**Band gap and mean nearest-neighbour distance of crystals of space group R3m from calculation**

Using the unnamed code with r2SCAN+rVV10+SOC, we calculated the band gap and mean nearest-neighbour distance of 13 crystals of space group R3m, and the results are collected in the table. Unlike the other columns, the mean atomic mass comes directly from the formula, not from calculation.

| crystal | band gap (eV) | mean atomic mass (u) | mean nearest-neighbour distance (Å) |
|---|---|---|---|
| Si4SnC5 | 1.352 | 29 | 1.8959 |
| TiSi8SnC10 | 0.000 | 26 | 1.8983 |
| TiSi4C5 | 1.122 | 22 | 1.9005 |
| Zn4PbSe5 | 0.581 | 86 | 2.4864 |
| MoSe2 | 0.976 | 85 | 2.5279 |
| Zn4PbTe5 | 0.414 | 111 | 2.6782 |
| ZnPbTeSe | 0.861 | 120 | 2.6837 |
| Cd2TeSe | 0.374 | 108 | 2.6871 |
| MoTe2 | 0.887 | 117 | 2.7214 |
| Sc2GeTe4 | 0.000 | 96 | 2.8427 |
| In2GeTe4 | 0.000 | 116 | 2.8909 |
| GeSb2Te4 | 0.000 | 118 | 2.9656 |
| GeBi2Te4 | 0.000 | 143 | 3.0234 |

In general, a higher mean atomic mass goes with a larger mean nearest-neighbour distance in this table. ZnPbTeSe and Sc2GeTe4 run against this tendency: ZnPbTeSe has the higher mean atomic mass of the two (120 u against 96 u), yet its mean nearest-neighbour distance is smaller (2.6837 Å against 2.8427 Å). At 3.0234 Å, the mean nearest-neighbour distance of GeBi2Te4 is the largest listed. Si4SnC5 sits at the other end with 1.8959 Å.